# Films that contain oxygen: ionisation energy, minimum direct gap and electron affinity

I ran LDA calculations in GPAW for 16 films that contain oxygen, and the table gives the resulting ionisation energy, minimum direct gap and electron affinity. Before these calculations, the structures were relaxed with a different method, PBEsol.

| crystal | crystal structure | film | ionisation energy (eV) | minimum direct gap (eV) | electron affinity (eV) |
|---|---|---|---|---|---|
| YIn3O6(0001) | – | 10 Å, Y at the surface | 4.2 | 2.05 | 2.328 |
| NaHO(010) | P2_1/m | 6.7 Å | 4.4 | 2.76 | 1.754 |
| Cu2O(111) | Pn-3m | 9.8 Å | 4.8 | 0.61 | 4.213 |
| MgBeO2(11-20) | P3m1 | 13.5 Å | 5.5 | 3.50 | 2.072 |
| Hf3Sn2O10(100) | – | 9 Å, Sn at the surface | 5.9 | 0.66 | 5.505 |
| BaTa2O6(100) | Pbam | 9.1 Å | 6.2 | 3.36 | 3.459 |
| CdO(11-20) | wurtzite | 9.1 Å | 6.3 | 0.54 | 5.724 |
| SnSiO4(100) | Pmn2_1 | 7.4 Å | 6.6 | 0.34 | 6.217 |
| Al5GaO9(0001) | – | 13 Å, Ga at the surface | 6.6 | 4.02 | 2.625 |
| LiAlO2(001) | P4_12_12 | 6.3 Å | 6.7 | 3.82 | 2.837 |
| Al2O3(0001) | – | 13 Å, Al at the surface | 6.9 | 4.92 | 1.971 |
| Ga3InO6(100) | – | 12 Å, In at the surface | 7.1 | 2.10 | 4.978 |
| Li2NbBiO6(11-20) | R-3 | 7.8 Å | 7.3 | 0.90 | 6.398 |
| MgWO4(110) | I4_1/amd | 7.1 Å | 7.5 | 3.63 | 3.843 |
| AlGaO3(100) | C2/m | 17.7 Å | 7.5 | 3.19 | 4.420 |
| TiO2(100) | C2/m | 11.7 Å | 7.8 | 2.94 | 5.061 |

Crystals with a larger electron affinity tend to have a smaller minimum direct gap, although the trend is not strict. This does not hold for LiAlO2(001) and NaHO(010). Although the electron affinity of LiAlO2(001) is larger (2.837 eV compared with 1.754 eV), its minimum direct gap is larger (3.82 eV compared with 2.76 eV). The minimum direct gap ranges from 0.34 eV for SnSiO4(100) to 4.92 eV for Al2O3(0001).